We report the density and mean nearest-neighbour distance of 17 crystals that contain indium, calculated at the PET-OMat-S+D3(BJ) level with UPET 0.3.1. Mean atomic masses follow directly from the chemical formulae and were not computed.

| crystal | structure | density (g/cm³) | mean atomic mass (u) | mean nearest-neighbour distance (Å) |
|---|---|---|---|---|
| Al3InAs2P2 | Pm | 3.7 | 50.9 | 2.420 |
| Al2InSbP2 | Imm2 | 4.0 | 58.7 | 2.442 |
| Cs2InAgCl6 | Fm-3m | 4.0 | 70.1 | 2.799 |
| AlGaIn2P4 | Fmm2 | 4.1 | 56.3 | 2.404 |
| GaInS2 | P-3m1 | 4.3 | 62.2 | 2.446 |
| Al5In3Sb4As2P2 | Cm | 4.5 | 73.6 | 2.516 |
| Al3Ga2InAs6 | Cm | 4.6 | 65.4 | 2.465 |
| Al3GaIn4Se6S2 | P3m1 | 4.6 | 71.7 | 2.531 |
| AlInAs2 | R3m | 4.7 | 72.9 | 2.499 |
| Mg2In2Te2Se3 | P-3m1 | 5.1 | 85.6 | 2.654 |
| AlIn3Sb4 | Cm | 5.3 | 107.3 | 2.748 |
| In5As4P | I-4m2 | 5.4 | 90.5 | 2.622 |
| InAlN2 | R3m | 5.4 | 42.5 | 1.953 |
| Al3InN4 | Cmmm | 5.6 | 31.5 | 2.062 |
| AlGa3In2N6 | Cm | 6.0 | 45.8 | 1.967 |
| AlGa4In2N7 | Imm2 | 6.0 | 45.3 | 1.991 |
| Sc3In2N5 | C2/m | 6.1 | 43.5 | 2.243 |

Where the mean nearest-neighbour distance is larger, the mean atomic mass is usually higher too. An exception is Cs2InAgCl6, whose mean nearest-neighbour distance of 2.799 Å exceeds that of Al5In3Sb4As2P2 (2.516 Å), yet whose mean atomic mass (70.1 u) is lower than that of Al5In3Sb4As2P2 (73.6 u). A further exception is Al3InN4: its mean nearest-neighbour distance of 2.062 Å is larger than the 1.967 Å of AlGa3In2N6, yet its mean atomic mass of 31.5 u is lower than that of AlGa3In2N6 (45.8 u). Among all entries, Cs2InAgCl6 has the largest mean nearest-neighbour distance at 2.799 Å, while InAlN2 has the smallest at 1.953 Å.